**Results for films that contain rhodium: surface energy and mean nearest-neighbour distance**

The table lists surface energy and mean nearest-neighbour distance for 12 films that contain rhodium, calculated with PET-OMat-S in UPET 0.3.1.

```
crystal	crystal structure	film	surface energy (J/m²)	mean nearest-neighbour distance (Å)
Co2Rh(10-10)	CdI2 type	4.5 Å	2.279	2.3692
Co4Rh(110)	I4/m	4.0 Å	2.581	2.3910
RhMo(11-20)	WC type	4.1 Å	2.426	2.5184
TiMnRhGe(110)	F-43m	8.4 Å	1.796	2.5466
Al2CuRh(110)	P4/mmm	6.3 Å	1.319	2.5602
RhIr3(010)	C2/m	5.4 Å	2.770	2.5627
PdRh(10-11)	R-3m	4.7 Å	1.748	2.6406
HfRh3(111)	Cu3Au type	11.2 Å	1.944	2.7314
RhPb(10-10)	P6/mmm	6.5 Å	0.960	2.7381
NbRh(110)	P4/mmm	6.0 Å	2.272	2.7411
ThGaRh(10-10)	P-62m	18.4 Å	1.269	2.7699
RhPb2(101)	I4/mcm	8.8 Å	0.526	2.8051
```

The surface energy tends to fall as the mean nearest-neighbour distance rises, with some exceptions. Not every pair follows this. For NbRh(110) the mean nearest-neighbour distance is 2.7411 Å, for Al2CuRh(110) it is 2.5602 Å, yet the surface energy of NbRh(110), at 2.272 J/m², is higher than the 1.319 J/m² of Al2CuRh(110).

HfRh3(111) and RhPb(10-10) have nearly the same mean nearest-neighbour distance (2.7314 Å and 2.7381 Å), but their surface energy differs clearly: 1.944 J/m² against 0.960 J/m². Of all entries, RhPb2(101) has the largest mean nearest-neighbour distance at 2.8051 Å, while Co2Rh(10-10) has the smallest at 2.3692 Å.